# Band gaps: values for crystals that contain zirconium

Listed here are 14 crystals that contain zirconium with their band gaps. The values were calculated with LDA, using PySCF 2.15.1. The geometries were taken from an earlier relaxation with PBEsol. The mean atomic mass requires no calculation beyond the formula itself.

```
crystal             structure  band gap (eV)  mean atomic mass (u)
PbZrO3       cubic perovskite            2.2                  69.3
ZrCu2Bi2                P-3m1            0.0                 127.3
ZrSe2                P4_2/nmc            0.3                  83.1
ZrSiO4               I4_1/amd            4.5                  30.6
Ba2ZrSnO6              P4/mmm            3.1                  58.1
ZrCu2P2                 P-3m1            0.0                  56.1
BaZrO3       cubic perovskite            3.0                  55.3
ZrTaGe2                  Pmm2            0.0                 104.4
ZrO2                 P4_2/mnm            3.4                  41.1
Zr3HfS8                 P-4m2            0.7                  59.1
ZrSi3GeSnN8               R3m            1.0                  34.2
Sr2ZrPbO6              P4/mmm            0.5                  57.0
SrZrO3                    R3c            3.6                  45.4
ZrO2                 P4_2/nmc            3.9                  41.1
```

As a rule, though not without exceptions, the crystals whose band gap is larger have the lower mean atomic mass. The tendency does not hold for PbZrO3 and ZrCu2P2. With a band gap of 2.2 eV, PbZrO3 exceeds ZrCu2P2 (0.0 eV), while its mean atomic mass of 69.3 u is higher than the 56.1 u of ZrCu2P2. Crystals that contain oxygen, 8 in number, show a mean band gap of 3.0 eV, compared with 0.3 eV for the rest.

Band gaps from LDA tend to fall below the measured ones. Such calculations leave open whether each of these crystals can be made, and some of them exist only on paper.